Gap between filled and empty levels and maximum atomic spin moment for a set of point defects in crystals that contain aluminium

The gap between filled and empty levels and maximum atomic spin moment in this table were calculated for 16 point defects in crystals that contain aluminium with PBE. The calculations were run in VASP 6.6.1. Before these calculations, the structures were relaxed with r2SCAN.

```
crystal	crystal structure	defect	gap between filled and empty levels (eV)	max. spin moment of an atom (μB)
AlN	wurtzite	Al interstitial, cell of 49 atoms	0.124	0.04
YAlO3	R32	Mg-doped, cell of 40 atoms	0.000	0.08
AlGa2InO6	R3	Hg-doped, cell of 40 atoms	0.000	0.18
ScAlO3	R3c	12.5% Pb	0.204	0.27
SrLaAlO4	I4mm	Pb-doped, cell of 35 atoms	0.206	0.27
Al2InN3	Cm	far pair of C dopants, cell of 36 atoms	0.040	0.30
Sc2AlGaO6	Cm	Cl-doped, cell of 40 atoms	0.057	0.31
ScAl2N3	P6_3mc	4.17% C	0.429	0.32
AlGa3O6	R3	Al vacancy, cell of 39 atoms	0.000	0.42
ScAlN2	Pna2_1	Al vacancy, cell of 31 atoms	0.270	0.42
AlBO3	R-3c	Sn-doped, cell of 40 atoms	0.292	0.43
AlGaO3	R3c	Al vacancy, cell of 39 atoms	0.000	0.43
Mg2Al3GaO8	R-3m	Al vacancy, cell of 27 atoms	0.000	0.45
Al3GaO6	Cm	N-doped, cell of 40 atoms	0.643	0.46
Ga3AlN4	P3m1	Al vacancy, cell of 31 atoms	0.110	0.50
Al2CoO4	spinel	Co vacancy, cell of 55 atoms	0.000	2.67
```

The gap between filled and empty levels does not follow the maximum atomic spin moment in any clear way here.